### Density, lattice parameter a and band gap of crystals of space group P31m

The table lists the density, lattice parameter a and band gap of 7 crystals of space group P31m, calculated with WC in GPAW 26.7.0.

```json
[
  {"crystal": "Si3Ge6SnPb2", "density (g/cm³)": 5.7, "a (Å)": 7.18, "band gap (eV)": 0.00},
  {"crystal": "Si5PbC6", "density (g/cm³)": 5.1, "a (Å)": 5.50, "band gap (eV)": 2.07},
  {"crystal": "Al3Ga3Sb2As3P", "density (g/cm³)": 4.5, "a (Å)": 7.07, "band gap (eV)": 0.89},
  {"crystal": "Al2InSi3C3N3", "density (g/cm³)": 4.1, "a (Å)": 5.45, "band gap (eV)": 2.92},
  {"crystal": "Si5SnC6", "density (g/cm³)": 4.1, "a (Å)": 5.47, "band gap (eV)": 2.33},
  {"crystal": "ZrSi5C6", "density (g/cm³)": 3.8, "a (Å)": 5.54, "band gap (eV)": 1.21},
  {"crystal": "Si5GeC6", "density (g/cm³)": 3.7, "a (Å)": 5.38, "band gap (eV)": 2.23}
]
```

In most cases, a crystal whose band gap is larger has a smaller lattice parameter a. Al2InSi3C3N3 and Si5GeC6 run against this tendency. Al2InSi3C3N3 has the larger band gap, 2.92 eV against 2.23 eV, but its lattice parameter a, 5.45 Å, is larger than the 5.38 Å of Si5GeC6. The values Si5GeC6 5.38 Å, Si5SnC6 5.47 Å, Si5PbC6 5.50 Å show the lattice parameter a rising at every step down the group. The lattice parameter a ranges from 5.38 Å for Si5GeC6 to 7.18 Å for Si3Ge6SnPb2.